### Table of mean nearest-neighbour distance and work function for films with (010) faces that contain oxygen

The table below lists the mean nearest-neighbour distance and work function of 13 films with (010) faces that contain oxygen, all calculated with PBE in VASP 6.6.1.

| crystal | crystal structure | film | mean nearest-neighbour distance (Å) | work function (eV) |
|---|---|---|---|---|
| Na2PtO2(010) | Immm | 7.0 Å | 2.146 | 3.08 |
| Na2CuO2(010) | Immm | 9.1 Å | 2.097 | 3.13 |
| Sr2CuO3(010) | Immm | 6.0 Å | 2.137 | 3.48 |
| Ta2Se2O3(010) | – | 13 Å, Se at the surface | 2.124 | 4.33 |
| TiTaO4(010) | Cmmm | 13.6 Å | 1.979 | 4.34 |
| TiNbO4(010) | Cmmm | 13.7 Å | 1.961 | 4.42 |
| ZnBe3O4(010) | Amm2 | 10.2 Å | 1.627 | 4.59 |
| Zn3Be9S2O10(010) | – | 10 Å, S at the surface | 1.729 | 4.97 |
| IrWO4(010) | Cmmm | 6.8 Å | 1.981 | 5.58 |
| MgZn3O4(010) | Amm2 | 4.0 Å | 1.928 | 5.59 |
| TiIrO4(010) | Cmmm | 6.5 Å | 1.922 | 6.06 |
| VRuO4(010) | Cmmm | 13.3 Å | 1.860 | 6.19 |
| RhIrO4(010) | Cmmm | 12.9 Å | 1.970 | 6.25 |

The work function runs from 3.08 eV for Na2PtO2(010) up to 6.25 eV for RhIrO4(010). Crystals with a larger mean nearest-neighbour distance mostly have a smaller work function, though not in every case. RhIrO4(010) and ZnBe3O4(010) go against this. RhIrO4(010) has the larger mean nearest-neighbour distance of the two (1.970 Å against 1.627 Å), yet its work function is larger: 6.25 eV against 4.59 eV. With mean nearest-neighbour distance values of 1.961 Å and 1.970 Å, TiNbO4(010) and RhIrO4(010) are almost level. Their work function is not, at 4.42 eV for TiNbO4(010) and 6.25 eV for RhIrO4(010).